Ionisation energy, effective electron mass and electron affinity of single layers

We calculated ionisation energy, effective electron mass and electron affinity for 6 single layers with PBEsol. GPAW 26.7.0 was used for all runs. The results are listed below. Before these calculations, all structures had been relaxed with r2SCAN+D3(BJ).

```
crystal,ionisation energy (eV),electron mass (mₑ),electron affinity (eV)
MoSe2,5.40,0.5,3.95
MoS2,5.99,0.4,4.32
HfS2,6.39,0.4,5.24
Hf3SeS5,6.21,0.4,5.12
BiSbTeSe2,5.45,0.1,4.62
Bi2Te3,5.42,0.1,4.50
```

In most cases, the crystal with the larger electron affinity also has the higher ionisation energy. The tendency does not hold for BiSbTeSe2 and MoS2. Here BiSbTeSe2 has the larger electron affinity, 4.62 eV against 4.32 eV, but a lower ionisation energy, 5.45 eV against 5.99 eV. For HfS2 the electron affinity is 5.24 eV, the largest value here. For MoSe2 it is 3.95 eV, the smallest value.